Calculations with Quantum ESPRESSO 7.5 at the PBEsol level have now been completed for 10 point defects in crystals that contain zinc, and the table gives their maximum gap near the Fermi level and maximum atomic spin moment.

```
crystal     crystal structure                                                                defect  max. gap near the Fermi level (eV)  max. spin moment of an atom (μB)
MgZnCdO3                 P3m1                                            Cu-doped, cell of 24 atoms                               0.217                             0.590
Zn6Te3SeS2               P3m1                            Zn vacancy (site 3 of 6), cell of 35 atoms                               0.460                             0.004
MgZn2O3                  P3m1                                            Cu-doped, cell of 36 atoms                               0.489                             0.561
La2ZnNiO6                 R-3                                          Zn vacancy, cell of 39 atoms                               0.802                             0.140
MgZn3O4                    Cm  N-doped, −2.4% biaxial strain in the (11-20) plane, cell of 32 atoms                               0.808                             0.466
MgZnSiO4                 Imma                                            Sb-doped, cell of 28 atoms                               1.052                             0.101
Zn4SiSnO8                 I-4                                          Zn vacancy, cell of 27 atoms                               1.824                             0.237
ZnCl2                   I-42d                                            Au-doped, cell of 30 atoms                               1.972                             0.393
Zn2AlGa3O8               R-3m                                          Zn vacancy, cell of 27 atoms                               2.730                             0.444
Zn2Al3GaO8               R-3m                                          Zn vacancy, cell of 27 atoms                               3.417                             0.397
```

At 3.417 eV, the maximum gap near the Fermi level of the Zn vacancy in Zn2Al3GaO8 is the largest in the set, while Cu-doped MgZnCdO3 comes lowest with 0.217 eV. Across these crystals, maximum gap near the Fermi level does not follow maximum atomic spin moment in any obvious way. For the rest of the table the mean maximum gap near the Fermi level is 1.867 eV, whereas the 4 crystals that contain magnesium average 0.642 eV. Close in maximum atomic spin moment, at 0.393 μB and 0.397 μB, Au-doped ZnCl2 and the Zn vacancy in Zn2Al3GaO8 still lie well apart in maximum gap near the Fermi level, with 1.972 eV and 3.417 eV.